### Point defects in crystals that contain germanium: density of states near the Fermi level and change in volume per atom

The table lists 9 point defects in crystals that contain germanium with their density of states near the Fermi level and change in volume per atom. All values were calculated with rev-vdW-DF2 in Quantum ESPRESSO.

<table>
<tr><th>crystal</th><th>crystal structure</th><th>defect</th><th>DOS within 0.4 eV of the Fermi level (states/eV per atom)</th><th>change in volume (%)</th></tr>
<tr><td>Sc2GeTe4</td><td>R3m</td><td>25% P</td><td>0.29</td><td>−9.7</td></tr>
<tr><td>ScGe2BiTe5</td><td>R3m</td><td>25% Al</td><td>0.31</td><td>−1.3</td></tr>
<tr><td>InGe2SbTe5</td><td>P3m1</td><td>20% Bi</td><td>0.40</td><td>−0.2</td></tr>
<tr><td>Ti2Ge2Te5</td><td>P-3m1</td><td>12.5% Al</td><td>0.69</td><td>−0.2</td></tr>
<tr><td>GaGe2SbTe5</td><td>P3m1</td><td>Zn-doped, cell of 36 atoms</td><td>0.36</td><td>0.0</td></tr>
<tr><td>Si3Ge5Sn3C</td><td>P3m1</td><td>20% Al</td><td>0.19</td><td>1.4</td></tr>
<tr><td>GeSe2</td><td>CdI2 type</td><td>Sb-doped, cell of 27 atoms</td><td>0.32</td><td>2.1</td></tr>
<tr><td>GaGe2BiTe5</td><td>P3m1</td><td>20% Br</td><td>0.30</td><td>2.2</td></tr>
<tr><td>GeSnSe4</td><td>P2/m</td><td>Sb-doped, cell of 24 atoms</td><td>0.33</td><td>4.5</td></tr>
</table>

No clear link between the density of states near the Fermi level and the change in volume per atom appears in these data. The density of states near the Fermi level ranges from 0.19 states/eV per atom for Si3Ge5Sn3C with 20% Al to 0.69 states/eV per atom for Ti2Ge2Te5 with 12.5% Al.